Calculated values of density and volume per atom follow for 19 crystals of three elements. Method: MACE-MPA-0. Program: MACE 0.3.16. The mean atomic mass comes from the formula, not from the calculations.

| crystal | density (g/cm³) | mean atomic mass (u) | volume per atom (Å³) |
|---|---|---|---|
| Al4CO4 (Cmc2_1) | 2.695 | 20.44 | 12.59 |
| SiCN2 (Pmn2_1) | 2.978 | 17.03 | 9.49 |
| Al2SiO5 (Pnnm) | 3.036 | 20.26 | 11.08 |
| BeSiN2 (I-42d) | 3.193 | 16.28 | 8.46 |
| ZrTiS4 (C2/m) | 3.297 | 44.56 | 22.44 |
| Ti2Si3C5 (P3m1) | 3.422 | 24.00 | 11.65 |
| SrMoO4 (I4_1/a) | 4.439 | 41.26 | 15.44 |
| AlGaSe5 (I-4) | 4.490 | 70.22 | 25.97 |
| Cd4As2Se (P-6m2) | 5.179 | 96.92 | 31.08 |
| SnSiO3 (R32) | 5.623 | 38.96 | 11.50 |
| Ga2CuO4 (spinel) | 5.910 | 38.14 | 10.72 |
| TaSbO5 (Pmma) | 6.369 | 54.67 | 14.25 |
| Ta3SbO10 (Pmm2) | 6.869 | 58.90 | 14.24 |
| TiGa2Ag (P3m1) | 7.146 | 73.80 | 17.15 |
| ZrNb3C4 (Cmmm) | 7.355 | 52.25 | 11.80 |
| HfNiSi2 (P4/mmm) | 8.645 | 73.34 | 14.09 |
| YRh3C (Pm-3m) | 9.404 | 81.93 | 14.47 |
| Ta2SiGe (Pmm2) | 11.975 | 115.65 | 16.04 |
| AgAu2Pt3 (C2) | 18.064 | 181.17 | 16.66 |

At the top of the range in volume per atom stands Cd4As2Se, with 31.08 Å³. At the bottom stands BeSiN2, with 8.46 Å³. As a rule, though with exceptions, a crystal with a larger volume per atom here also has a higher mean atomic mass.

ZrTiS4 and HfNiSi2 are an exception. The volume per atom of ZrTiS4, 22.44 Å³, exceeds that of HfNiSi2, 14.09 Å³, yet the mean atomic mass of ZrTiS4 is lower: 44.56 u against 73.34 u. Taking the 7 crystals that contain silicon, the volume per atom averages 11.76 Å³, against 17.23 Å³ for the remainder.